Table of bulk modulus, elastic constant C44 and density for elemental crystals

The table below lists 8 elemental crystals with their bulk modulus, elastic constant C44 and density, all calculated with PET-OMat-S in UPET 0.3.1.

```
crystal,structure,bulk modulus (GPa),C44 (GPa),density (g/cm³)
Sr,bcc,11.1,12.7,2.71
Al,hcp,75.9,4.6,2.71
Sc,fcc,49.1,31.6,3.03
S,Pm-3m,90.2,18.2,3.09
La,fcc,21.4,15.3,6.29
Ni,hcp,203.6,56.0,9.01
Ni,fcc,206.7,128.3,9.05
Hf,fcc,89.0,60.7,13.23
```

Crystals with a higher elastic constant C44 mostly have a higher bulk modulus as well, although this is a tendency rather than a strict rule. An exception appears with La and Al. The bulk modulus of La is lower (21.4 GPa, against 75.9 GPa for Al), even though La has the higher elastic constant C44 (15.3 GPa, against 4.6 GPa). For the bulk modulus, the two extremes are Ni (fcc), at 206.7 GPa, and Sr, at 11.1 GPa.